# Band gaps of crystals of space group I-42d

For 6 crystals of space group I-42d, the table gives the band gaps as calculated with PBE+D3(BJ) in GPAW 26.7.0. All crystal structures are relaxed beforehand with PBEsol. We take the mean atomic mass from the formula, so it does not depend on the calculations.

| crystal | band gap (eV) | mean atomic mass (u) |
|---|---|---|
| InCuSe2 | 0.000 | 84.08 |
| ZnSnAs2 | 0.000 | 83.48 |
| GaCuSe2 | 0.219 | 72.80 |
| ZnSiP2 | 1.332 | 38.85 |
| Zn2GeO4 | 2.045 | 38.20 |
| MgSiN2 | 3.496 | 20.10 |

The band gap mostly decreases as the mean atomic mass increases: a higher mean atomic mass usually comes with a smaller band gap.